### Band gaps for a set of crystals that contain aluminium

The table below lists the band gaps of 10 crystals that contain aluminium, calculated with PBEsol in SIESTA 5.4.2. The structures used here are those obtained from a relaxation with PBE. Unlike the other columns, the mean atomic mass is not obtained from the calculations but from the composition.

```
crystal,mean atomic mass (u),band gap (eV)
Al2CoPtRu2 (P4mm),85,0.000
Al2CuAg (Imm2),56,0.000
Zr3TiAl3Si (Pm),54,0.000
KLiTa2Al2Bi2O12 (I4mm),54,1.828
AlGa4In3O12 (R3),42,1.755
Al3BiO6 (Cm),39,1.388
YAlO3 (R3),33,4.154
YAl3N4 (R-3m),28,0.350
Al4GeO8 (C2/m),24,3.516
AlPO4 (P3_121),20,5.437
```

Crystals with a larger band gap tend to have a lower mean atomic mass. Comparing KLiTa2Al2Bi2O12 with YAl3N4 gives a counterexample. The band gap is larger for KLiTa2Al2Bi2O12 (1.828 eV against 0.350 eV), while the mean atomic mass is higher (54 u against 28 u). Averaged over the 6 crystals that contain oxygen, the band gap is 3.013 eV. For the others the average is 0.087 eV.